The values of mean nearest-neighbour distance and density shown here for 15 crystals with the rock-salt structure come from SevenNet-l3i5 calculations carried out in SevenNet. The mean atomic mass depends only on the formula, so it is not an outcome of the calculations.

| crystal | mean atomic mass (u) | mean nearest-neighbour distance (Å) | density (g/cm³) |
|---|---|---|---|
| NaF | 21 | 2.35 | 2.7 |
| NaBr | 51 | 3.02 | 3.1 |
| RbI | 106 | 3.75 | 3.4 |
| ScS | 39 | 2.61 | 3.6 |
| MgTe | 76 | 2.99 | 4.7 |
| CeP | 86 | 2.90 | 5.8 |
| GeTe | 100 | 3.01 | 6.1 |
| ZnTe | 96 | 2.89 | 6.7 |
| SnSb | 120 | 3.10 | 6.7 |
| NdSb | 133 | 3.20 | 6.7 |
| CdTe | 120 | 3.07 | 6.9 |
| GdS | 95 | 2.80 | 7.1 |
| NdO | 80 | 2.53 | 8.3 |
| HgTe | 164 | 3.08 | 9.4 |
| HoBi | 187 | 3.16 | 9.9 |

Crystals with a higher mean atomic mass mostly show a larger mean nearest-neighbour distance as well, with some exceptions. Comparing ZnTe and NaBr shows an exception. The mean atomic mass is higher for ZnTe (96 u) than for NaBr (51 u). The mean nearest-neighbour distance, however, is smaller for ZnTe (2.89 Å) than for NaBr (3.02 Å). Of all the entries, RbI comes out with the largest mean nearest-neighbour distance (3.75 Å) and NaF with the smallest mean nearest-neighbour distance (2.35 Å). Replacing one element by the one below it in its group gives the series ZnTe 2.89 Å, CdTe 3.07 Å, HgTe 3.08 Å, and the mean nearest-neighbour distance rises each time.